Exercise: comparing Fermi velocity and density of states near the Fermi level across crystals that contain titanium

Here are 10 crystals that contain titanium together with their Fermi velocity and density of states near the Fermi level. These values are calculated, not measured: the method is LDA (VWN), and the program is FLEUR MaX-R8.1. A relaxation with r2SCAN provided the crystal structures for these calculations. Note the difference in kind here: the mean atomic mass comes from the formula alone, not from the calculations.

```
crystal  structure  mean atomic mass (u)  mean Fermi velocity (×10⁵ m/s)  DOS within 0.2 eV of the Fermi level (states/eV per atom)
TiH2        I4/mmm                 16.63                           2.288                                                       0.41
ZrTiSi         R3m                 55.73                           2.349                                                       0.50
TiTaSi2       Cmmm                 71.25                           4.381                                                       0.53
TiH2      fluorite                 16.63                           1.913                                                       0.58
Hf2TiN        Cmmm                104.71                           3.003                                                       0.65
TiNbRu2     P4/mmm                 85.73                           3.092                                                       0.81
TiCo2Ge    Heusler                 59.59                           1.918                                                       0.81
TiTaRu2     P4/mmm                107.74                           2.931                                                       0.83
TiTaCu2      P-6m2                 88.98                           2.663                                                       1.02
TiPd          Pmma                 77.14                           2.903                                                       1.20
```

The density of states near the Fermi level ranges from 0.41 states/eV per atom for TiH2 (I4/mmm) up to 1.20 states/eV per atom for TiPd. In most rows, the mean atomic mass is higher when the density of states near the Fermi level is higher. This is a tendency rather than a strict rule. Compare TiPd and Hf2TiN. TiPd has the higher density of states near the Fermi level, 1.20 states/eV per atom against 0.65 states/eV per atom. But its mean atomic mass, 77.14 u, is lower than the 104.71 u of Hf2TiN.